# Calculated minimum direct gaps of crystals that contain silicon

For 7 crystals that contain silicon, the minimum direct gaps were calculated with PBE+rVV10L using VASP, and the values are given below. Before the values were calculated, the structures were relaxed with PBE. The values of mean atomic mass were obtained from the formula, not from the calculations.

```
crystal   structure  minimum direct gap (eV)  mean atomic mass (u)
MgSiO3          R-3                    5.764                  20.1
Si3CO8         Fmm2                    5.101                  18.7
SiC        wurtzite                    3.892                  20.0
Ge2SiN4      P2_1/m                    2.547                  32.8
Si2Ge          Imm2                    1.021                  42.9
SiGe           P3m1                    0.898                  50.4
Cr2MoSi6       C222                    0.417                  40.9
```

The largest minimum direct gap in the table is found for MgSiO3 (5.764 eV), the smallest for Cr2MoSi6 (0.417 eV). Crystals with a larger minimum direct gap tend to have a lower mean atomic mass. This tendency is not followed by MgSiO3 and Si3CO8. Although MgSiO3 has the larger minimum direct gap (5.764 eV, compared with 5.101 eV for Si3CO8), its mean atomic mass of 20.1 u is higher than the 18.7 u of Si3CO8. A mean minimum direct gap of 1.489 eV is found for the 3 crystals that contain germanium, compared with 3.793 eV for the rest.